## Maximum zone-centre phonon frequency without LO shift, longitudinal speed of sound and minimum optical phonon frequency for crystals of space group I-4m2

We calculated the maximum zone-centre phonon frequency without LO shift, longitudinal speed of sound and minimum optical phonon frequency for 13 crystals of space group I-4m2 with PBE in GPAW 26.7.0, and the results are listed below.

\begin{tabular}{lrrr}
\hline
crystal & max. phonon at Γ, no LO shift (cm⁻¹) & longitudinal speed of sound (km/s) & min. optical phonon at Γ (cm⁻¹) \\
\hline
ZrGeO4 & 691.68 & 7.02 & 152 \\
HfSi2SnO8 & 977.21 & 7.34 & 140 \\
Al3AsP2 & 431.14 & 7.02 & 107 \\
MgZn2Se2S & 329.02 & 4.63 & 65 \\
Si2Ge3Sn & 377.00 & 5.26 & 60 \\
Al2InSbAs2 & 343.80 & 4.66 & 60 \\
AlIn2As2P & 347.74 & 4.70 & 59 \\
Al2InAs2N & 428.79 & 5.22 & 57 \\
Al2GaSb2As & 336.85 & 4.67 & 57 \\
In3AsP2 & 306.25 & 4.44 & 54 \\
In2BP3 & 596.25 & 5.45 & 54 \\
Zn2HgSe2S & 266.38 & 3.81 & 30 \\
Ga2InBi3 & 175.38 & 2.85 & 28 \\
\hline
\end{tabular}

As a general tendency, the maximum zone-centre phonon frequency without LO shift is higher where the longitudinal speed of sound is higher. Al3AsP2 and In2BP3 go against this. With 7.02 km/s, Al3AsP2 has the higher longitudinal speed of sound (for In2BP3 it is 5.45 km/s), but the maximum zone-centre phonon frequency without LO shift of Al3AsP2, 431.14 cm⁻¹, is lower than that of In2BP3, 596.25 cm⁻¹. Of all the crystals in the table, HfSi2SnO8 has the highest longitudinal speed of sound, 7.34 km/s, and Ga2InBi3 has the lowest, 2.85 km/s.